**Calculated density and volume per atom of crystals that contain phosphorus**

Calculations with LDA, run in VASP 6.6.1, supply the density and volume per atom of the 11 crystals that contain phosphorus in the table. We derive the mean atomic mass from the formula rather than from the calculations.

```
crystal           density (g/cm³)  mean atomic mass (u)  volume per atom (Å³)
WP (Pnma)                   12.63                   107                 14.12
WP (zinc blende)             9.33                   107                 19.11
LaPd3P (I-43m)               9.20                    98                 17.65
RuP (Pnma)                   8.46                    66                 12.96
LaRu2P2 (I4/mmm)             7.98                    81                 16.78
Ni2P (P-62m)                 7.84                    49                 10.48
ZrP (P6_3/mmc)               5.69                    61                 17.83
ZrP2 (Pnma)                  5.31                    51                 15.96
GaP (R-3m)                   4.25                    50                 19.66
AlP (CsCl type)              3.31                    29                 14.52
AlP (rock salt)              3.07                    29                 15.66
```

In this set, the mean atomic mass does not follow the volume per atom in any recognizable way. Of all entries, GaP shows the largest volume per atom (19.66 Å³), while Ni2P shows the smallest (10.48 Å³). LaPd3P and ZrP have nearly the same volume per atom, 17.65 Å³ and 17.83 Å³, but their mean atomic mass differs clearly: 98 u against 61 u. As a rule, LDA underestimates volumes slightly and therefore overestimates densities slightly.